# Crystals with the cubic perovskite structure that contain oxygen: formation energy and elastic constant C11

For 8 crystals with the cubic perovskite structure that contain oxygen the calculated formation energy and elastic constant C11 are given below. The calculations used PBEsol and were run in Quantum ESPRESSO 7.5.

| crystal | formation energy (eV/atom) | C11 (GPa) |
|---|---|---|
| KBiO3 | -1.096 | 244.4 |
| BaRuO3 | -1.851 | 289.6 |
| SrMnO3 | -2.350 | 323.4 |
| ZrCdO3 | -2.172 | 328.1 |
| SrZrO3 | -3.347 | 343.2 |
| SrTiO3 | -3.277 | 348.9 |
| BaNbO3 | -2.967 | 361.0 |
| SrHfO3 | -3.438 | 368.6 |

There is a tendency for the elastic constant C11 to go down as the formation energy goes up, with some exceptions. BaNbO3 and SrZrO3 go against this tendency. BaNbO3 has the higher formation energy (-2.967 eV/atom against -3.347 eV/atom), yet its elastic constant C11 is higher (361.0 GPa against 343.2 GPa). Down the group the elastic constant C11 neither rises nor falls all the way: SrTiO3 348.9 GPa, SrZrO3 343.2 GPa, SrHfO3 368.6 GPa.